**A survey of maximum shift of a host atom, defect formation energy and outward shift of the neighbours in magnesium vacancies**

All entries in the table below, the maximum shift of a host atom, defect formation energy and outward shift of the neighbours of 14 magnesium vacancies, are results of calculations with PET-OMAD-S performed in UPET.

| crystal | crystal structure | defect | max. shift of a host atom (Å) | defect formation energy (eV) | mean outward shift of neighbours (Å) |
|---|---|---|---|---|---|
| Mg4Pd3 | R-3 | Mg vacancy (next to 2 Mg and 6 Pd), cell of 27 atoms | 2.47 | -0.953 | -0.31 |
| Mg6SnAs | Amm2 | Mg vacancy (next to 2 As and 10 Mg), cell of 31 atoms | 1.28 | 0.226 | -0.19 |
| MgW | Cmmm | Mg vacancy, −1.5% biaxial strain in the (001) plane, cell of 35 atoms | 0.42 | 0.663 | -0.09 |
| Mg5Au | R32 | Mg vacancy (next to 2 Au and 10 Mg), cell of 23 atoms | 0.23 | 0.692 | -0.05 |
| MgAu | CsCl type | Mg vacancy, cell of 31 atoms | 0.04 | 0.802 | -0.04 |
| Mg14GaMo | Amm2 | Mg vacancy (site 4 of 7), cell of 31 atoms | 0.13 | 0.836 | -0.02 |
| Li2Mg3Au | P-3m1 | Mg vacancy (8-fold site), cell of 35 atoms | 0.55 | 0.975 | -0.41 |
| MgZn2 | cubic Laves | Mg vacancy, cell of 23 atoms | 0.12 | 1.058 | -0.03 |
| La6MgAl | P4/mmm | Mg vacancy, cell of 31 atoms | 0.11 | 1.188 | -0.02 |
| LiMg2Pt | Heusler | Mg vacancy, cell of 31 atoms | 0.92 | 1.223 | -0.43 |
| MgAl2Cu | Cmcm | Mg vacancy, cell of 31 atoms | 0.07 | 1.340 | -0.03 |
| MgTi2O4 | spinel | Mg vacancy, cell of 27 atoms | 0.10 | 1.643 | 0.10 |
| MgSe3N | – | Mg vacancy, sheet, cell of 29 atoms | 0.24 | 2.734 | -0.09 |
| Mg2SnPb3S6 | P3m1 | Mg vacancy (site 1 of 2), cell of 35 atoms | 0.26 | 3.031 | 0.18 |

The maximum shift of a host atom and the outward shift of the neighbours broadly run against each other: where the maximum shift of a host atom is larger, the outward shift of the neighbours is usually smaller. The tendency breaks down for the Mg vacancy in Mg2SnPb3S6 and the Mg vacancy in MgAu: the Mg vacancy in Mg2SnPb3S6 has the larger maximum shift of a host atom of the two (0.26 Å against 0.04 Å), yet its outward shift of the neighbours (0.18 Å) is larger than that of the Mg vacancy in MgAu (-0.04 Å). The maximum shift of a host atom is largest for the Mg vacancy in Mg4Pd3 (2.47 Å) and smallest for the Mg vacancy in MgAu (0.04 Å).

Here the defects carry no charge, and their energies assume that atoms are exchanged with the pure elements.